## Effective hole mass and minimum direct gap of crystals of space group Cm

Below are the effective hole mass and minimum direct gap of 6 crystals of space group Cm. None of these numbers are measured. They come from PW91 calculations done in GPAW. For the structures themselves, a relaxation with r2SCAN was done first, and these calculations start from it.

| crystal | hole mass (mₑ) | minimum direct gap (eV) |
|---|---|---|
| Cd4TeSeS2 | 0.208 | 0.40 |
| Zn4TeSeS2 | 0.309 | 0.91 |
| Y2ScInN4 | 0.575 | 1.35 |
| ScAlN2 | 1.211 | 2.65 |
| CaMg2CdS4 | 1.682 | 2.57 |
| CaMg2CdO4 | 2.579 | 2.01 |

The effective hole mass is largest for CaMg2CdO4, with 2.579 mₑ, and smallest for Cd4TeSeS2, with 0.208 mₑ. The minimum direct gap and the effective hole mass broadly move together here. A larger minimum direct gap usually means a larger effective hole mass, though not in every case. An example that does not fit is ScAlN2 against CaMg2CdO4: 2.65 eV against 2.01 eV in minimum direct gap, but 1.211 mₑ against 2.579 mₑ in effective hole mass, so the effective hole mass of ScAlN2 is smaller. The 3 crystals that contain cadmium have a mean effective hole mass of 1.490 mₑ, while the rest average 0.698 mₑ.